For each of 8 crystals that contain nickel, the table gives the degree of spin polarisation near the Fermi level and net spin moment per atom, computed with PBEsol using the GPAW code.

```
crystal      structure  degree of spin polarisation (%)  net moment per atom (μB)
Fe2Ni3Pt        P4/mmm                            52.59                      1.23
FeNiGe        P6_3/mmc                            52.29                      0.70
MnFe5Co2Ni2     P4/mmm                            42.60                      1.88
Al4Co2NiIr        Pmm2                             8.77                      0.08
AlNi2Ru        Heusler                            48.65                      0.27
YNiO3             R-3c                            22.62                      0.09
NiPt2         fluorite                            34.80                      0.56
Al5Ni2AgRu        Pmm2                            12.06                      0.04
```

- A higher degree of spin polarisation near the Fermi level tends to go with a larger net spin moment per atom in this table.
- The trend is not without exceptions. The degree of spin polarisation near the Fermi level of FeNiGe is higher than that of MnFe5Co2Ni2, 52.29 % compared with 42.60 %, but the net spin moment per atom of FeNiGe is smaller: 0.70 μB against 1.88 μB.
- For net spin moment per atom, MnFe5Co2Ni2 sits at the upper end of the table with 1.88 μB and Al5Ni2AgRu at the lower end with 0.04 μB.